# Point defects in crystals that contain molybdenum: maximum gap near the Fermi level and substitution energy

This brief covers 12 point defects in crystals that contain molybdenum. Their maximum gap near the Fermi level and substitution energy were calculated with r2SCAN+rVV10, run in VASP 6.6.1.

| crystal | crystal structure | defect | max. gap near the Fermi level (eV) | substitution energy (eV) |
|---|---|---|---|---|
| MoO3 | P2_1/m | N-doped, cell of 32 atoms | 1.478 | 4.474 |
| WMoTe2Se2 | P3m1 | S-doped, cell of 36 atoms | 0.534 | −0.422 |
| WMo3Te7Se | P3m1 | Cr-doped, cell of 48 atoms | 0.640 | 1.053 |
| MoTe2 | P6_3/mmc | Ti-doped, cell of 24 atoms | 0.567 | −0.616 |
| Mo4Te5S3 | Cm | Cl-doped, cell of 24 atoms | 0.253 | 0.856 |
| WMo3Te5S3 | Cm | Cl-doped, cell of 24 atoms | 0.336 | 1.033 |
| W2Mo2Te5Se2S | Cm | P-doped, cell of 24 atoms | 0.435 | 0.291 |
| WMo2Te4Se2 | P3m1 | S-doped, cell of 63 atoms | 0.699 | −1.185 |
| WMoTe4 | P-6m2 | Se-doped, cell of 24 atoms | 0.875 | −0.581 |
| Mo4Te5Se3 | Pm | S-doped, cell of 24 atoms | 0.578 | −0.313 |
| MoS2 | P6_3/mmc | Pt-doped, cell of 24 atoms | 0.363 | 4.665 |
| WMoTeSe3 | Cm | Sb-doped, cell of 24 atoms | 0.919 | 2.067 |

No clear link between the substitution energy and the maximum gap near the Fermi level appears in these data. All defects are neutral. Their energies refer to atoms exchanged with the pure elements.